For 13 crystals of space group I-4m2, band gap, volume per atom, isotopically pure lattice thermal conductivity at 300 K and density were calculated with PBEsol using the unnamed code. The results are given below.

```
crystal     band gap (eV)  volume per atom (Å³)  lattice thermal conductivity at 300 K, single isotopes (W/(m K))  density (g/cm³)
GaIn2Sb3             0.00                  32.5                                                               9.6              5.7
Al2In3Sb5            0.27                  32.3                                                               8.8              5.2
Ga5In3Sb8            0.00                  30.8                                                              11.2              5.6
Al3Ga2Sb5            0.60                  28.9                                                              29.7              4.8
AlGa4Sb5             0.22                  28.7                                                              24.8              5.3
GaIn2As3             0.00                  26.3                                                              14.8              5.5
In2CuAsSe2           0.00                  25.4                                                               7.6              5.7
Ga3SbAs2             0.00                  24.6                                                              19.6              5.4
Al3Ga2As5            1.11                  22.8                                                              32.1              4.3
Ga3As2P              0.84                  21.8                                                              31.4              5.0
Al3Ga2P5             1.46                  20.3                                                              36.5              3.1
AlGa4P5              1.44                  20.2                                                              48.7              3.8
AlGa4N5              2.08                  11.2                                                             121.7              5.6
```

In general, where the band gap is larger, the isotopically pure lattice thermal conductivity at 300 K is higher too. Compare Al2In3Sb5 (band gap 0.27 eV, isotopically pure lattice thermal conductivity at 300 K 8.8 W/(m K)) with Ga3SbAs2 (band gap 0.00 eV, isotopically pure lattice thermal conductivity at 300 K 19.6 W/(m K)). Here the crystal with the larger band gap has the lower isotopically pure lattice thermal conductivity at 300 K. Going down the group in the series Al3Ga2P5 36.5 W/(m K), Al3Ga2As5 32.1 W/(m K), Al3Ga2Sb5 29.7 W/(m K), the isotopically pure lattice thermal conductivity at 300 K decreases monotonically. Measured band gaps are usually larger than those calculated with PBEsol.